Crystals that contain antimony, calculated mean nearest-neighbour distance, effective hole mass and effective electron mass

Calculated values of mean nearest-neighbour distance, effective hole mass and effective electron mass for 10 crystals that contain antimony follow. Method: r2SCAN. Program: unnamed code.

```
crystal                mean nearest-neighbour distance (Å)  hole mass (mₑ)  electron mass (mₑ)
Al2SbAs (Pmn2_1)                                      2.51             0.3               0.343
BaSr3Sb2O (I4mm)                                      2.92             0.3               0.232
B6Sb5P (P31m)                                         2.13             0.3               0.295
Al6Sb2AsP3 (P3m1)                                     2.44             0.3               0.358
ScPdSb (half-Heusler)                                 2.75             0.3               0.813
B3Sb2P (P3m1)                                         2.11             0.2               0.352
Al2Ga2SbAs2P (P2)                                     2.45             0.2               0.140
AlGa2Sb2As (P3m1)                                     2.56             0.1               0.093
AlGa5Sb2As4 (P1)                                      2.49             0.1               0.056
AlGa4Sb5 (I-4m2)                                      2.66             0.1               0.040
```

The mean nearest-neighbour distance shows no clear dependence on the effective electron mass in these data.